The band gap and effective electron mass reported here for 9 crystals that contain aluminium are calculated values. They were obtained with VASP 6.6.1, using PBE.

| crystal | band gap (eV) | electron mass (mₑ) |
|---|---|---|
| Al3Ga2Sb3As2 (Cm) | 0.339 | 0.04 |
| Al2GaIn3N6 (P31m) | 0.695 | 0.11 |
| Al2Ga5InN8 (Cm) | 1.627 | 0.18 |
| YAl2Ga3N6 (Cm) | 1.967 | 0.21 |
| Al3GaO6 (Pm) | 3.148 | 0.33 |
| Al5SbP4 (Imm2) | 0.576 | 0.34 |
| Al4GeO8 (C2/m) | 3.706 | 0.41 |
| ScNb2AlO8 (Cm) | 3.287 | 1.17 |
| LaScAl2O6 (Imm2) | 3.698 | 1.74 |

The effective electron masses and band gaps in the table are broadly correlated: crystals with a larger effective electron mass mostly show a larger band gap. One deviation from the trend is found when Al5SbP4 is compared with Al2Ga5InN8: with a larger effective electron mass (0.34 mₑ against 0.18 mₑ), Al5SbP4 nevertheless has a band gap that is smaller (0.576 eV against 1.627 eV). With 1.74 mₑ, LaScAl2O6 has the largest effective electron mass of all crystals in the table, whereas the effective electron mass of Al3Ga2Sb3As2 is smallest, at 0.04 mₑ. The 5 crystals that contain gallium have a mean effective electron mass of 0.17 mₑ, whereas the mean for the remaining crystals is 0.92 mₑ.